**Maximum zone-centre phonon frequency without LO shift, elastic constant C12, band gap and transverse speed of sound for a set of crystals of space group P-4m2**

This table covers 15 crystals of space group P-4m2. Its columns show the maximum zone-centre phonon frequency without LO shift, elastic constant C12, band gap and transverse speed of sound. Each value is the result of a calculation with PBEsol, done in VASP.

| crystal | max. phonon at Γ, no LO shift (cm⁻¹) | C12 (GPa) | band gap (eV) | transverse speed of sound (km/s) |
|---|---|---|---|---|
| AlGa3Sb4 | 329.2 | 21 | 0.3 | 2.42 |
| GeSiC2 | 778.3 | 26 | 1.4 | 5.99 |
| Hg4Te3Se | 148.4 | 27 | 0.0 | 1.31 |
| Hg4Se3S | 229.9 | 33 | 0.0 | 1.35 |
| Hg2SeS | 226.6 | 35 | 0.0 | 1.36 |
| Cd4TeS3 | 272.1 | 35 | 0.5 | 1.75 |
| CuInS2 | 301.4 | 42 | 0.0 | 2.33 |
| In4Sb3N | 293.2 | 49 | 0.0 | 1.62 |
| SiGe2C | 569.1 | 51 | 0.0 | 4.00 |
| AlInB2N4 | 1012.4 | 61 | 1.8 | 5.25 |
| Y3GaN4 | 601.6 | 79 | 1.1 | 2.46 |
| Sc2AlInN4 | 669.5 | 83 | 1.7 | 3.29 |
| Pt2NCl | 738.5 | 91 | 0.0 | 1.54 |
| CdCoO2 | 450.8 | 116 | 0.0 | 1.62 |
| MgCuO2 | 551.6 | 188 | 0.0 | 2.99 |

At the top for transverse speed of sound stands GeSiC2, with 5.99 km/s. At the bottom stands Hg4Te3Se, with 1.31 km/s. The maximum zone-centre phonon frequency without LO shift and the transverse speed of sound tend to rise together. Where the maximum zone-centre phonon frequency without LO shift is higher, the transverse speed of sound is usually higher too. Not every crystal fits. Pt2NCl has a higher maximum zone-centre phonon frequency without LO shift than AlGa3Sb4, 738.5 cm⁻¹ against 329.2 cm⁻¹. Yet its transverse speed of sound is lower, 1.54 km/s against 2.42 km/s. Split the table in two. The 3 crystals that contain selenium average 1.34 km/s in transverse speed of sound, the rest 2.94 km/s.